The substitution energy, distance to the site's neighbours and change in volume per atom of point defects in crystals that contain barium

For 6 point defects in crystals that contain barium, the substitution energy, distance to the site's neighbours and change in volume per atom were calculated with PBEsol in GPAW. The values are collected in the following table.

```
crystal    crystal structure                      defect  substitution energy (eV)  mean distance to neighbours (Å)  change in volume (%)
Ba2TiSnO6              Fm-3m  Sb-doped, cell of 40 atoms                       6.2                            2.038                 2.362
Ba2ZrHfO6             P4/mmm  As-doped, cell of 30 atoms                       7.6                            2.544                 4.765
BaTiO3                  Amm2  Sr-doped, cell of 30 atoms                      −0.2                            2.791                −1.295
BaAl4                 I4/mmm  Rb-doped, cell of 25 atoms                       1.8                            3.543                 0.173
BaMn2As2              I4/mmm  La-doped, cell of 25 atoms                       0.2                            3.637                −2.900
Ba                       bcc  Cs-doped, cell of 32 atoms                       0.6                            4.297                 1.014
```

A crystal with a larger change in volume per atom usually also has a higher substitution energy, with some exceptions. One counterexample is Sr-doped BaTiO3, whose change in volume per atom of −1.295 % is larger than that of La-doped BaMn2As2 (−2.900 %). Its substitution energy of −0.2 eV is nevertheless lower than the 0.2 eV found for La-doped BaMn2As2. Of all entries, As-doped Ba2ZrHfO6 shows the highest substitution energy and Sr-doped BaTiO3 the lowest, with values of 7.6 eV and −0.2 eV. The defect energies are for neutral defects, with atoms exchanged against the pure elements.